The surface energy and mean nearest-neighbour distance of films with (11-20) faces that contain sulfur

Here are 9 films with (11-20) faces that contain sulfur with their surface energy and mean nearest-neighbour distance. Every value comes from a PET-OMAD-S calculation run in UPET 0.3.1.

| crystal | crystal structure | film | surface energy (J/m²) | mean nearest-neighbour distance (Å) |
|---|---|---|---|---|
| PdS(11-20) | NiAs type | 10.8 Å | 0.587 | 2.426 |
| MgS(11-20) | wurtzite | 14.1 Å | 0.577 | 2.411 |
| MgZn3HgS5(11-20) | R3m | 5.8 Å | 0.458 | 2.302 |
| ZnS(11-20) | wurtzite | 7.7 Å | 0.454 | 2.262 |
| NaBiS2(11-20) | R-3m | 8.1 Å | 0.437 | 2.625 |
| KLuS2(11-20) | R-3m | 4.0 Å | 0.433 | 2.684 |
| MgZnCd2S4(11-20) | P3m1 | 10.0 Å | 0.405 | 2.390 |
| Mg3ZnS4(11-20) | R-3m | 3.6 Å | 0.390 | 2.393 |
| S(11-20) | Pm-3m | 12.5 Å | 0.275 | 2.453 |

KLuS2(11-20) has the largest mean nearest-neighbour distance in the table, at 2.684 Å, and ZnS(11-20) the smallest, at 2.262 Å. In this set, the surface energy does not follow the mean nearest-neighbour distance in any obvious way.